**Computed ionisation energy, electron affinity and band gap across films with (110) faces**

Here you will find 14 films with (110) faces with their ionisation energy, electron affinity and band gap, each value calculated using PBEsol as implemented in VASP. Structures were relaxed with PBE first, and the properties were then calculated on those fixed structures with a different method.

```
crystal	crystal structure	film	ionisation energy (eV)	electron affinity (eV)	band gap (eV)
C(110)	diamond	5.1 Å, H-capped	3.5	1.11	2.4
Na5La3Lu2O10(110)	–	8 Å, Lu at the surface	4.4	2.28	2.1
SiO2(110)	C222_1	4.4 Å	8.4	3.05	5.3
Si(110)	diamond	3.9 Å, H-capped	5.1	3.07	2.1
HfSiO4(110)	I4_1/amd	9.4 Å	7.9	3.62	4.3
AlN(110)	zinc blende	4.7 Å	5.2	3.68	1.5
YSc2InN4(110)	–	10 Å, In at the surface	4.3	3.92	0.4
GaSb(110)	zinc blende	17.6 Å	4.5	4.16	0.3
InCuSe2(110)	I-42d	6.2 Å	5.2	4.43	0.8
Sb4Te3Se3(110)	C2/m	14.0 Å	5.0	4.44	0.6
InAs(110)	zinc blende	17.5 Å	4.8	4.55	0.3
BSb(110)	–	8 Å, Sb at the surface	4.8	4.64	0.2
GeSe2(110)	I-42d	10.7 Å	6.1	4.74	1.4
ZnGeP2(110)	I-42d	5.8 Å	5.4	5.15	0.3
```

Looking down the table, you will see that a smaller band gap mostly comes with a larger electron affinity, although not in every case. There are exceptions, GeSe2(110) among them. Its electron affinity (4.74 eV) is larger than that of GaSb(110) (4.16 eV), while its band gap (1.4 eV) is larger than that of GaSb(110) (0.3 eV). The electron affinity barely separates HfSiO4(110) from AlN(110), 3.62 eV against 3.68 eV, while the band gap does: 4.3 eV for HfSiO4(110) and 1.5 eV for AlN(110).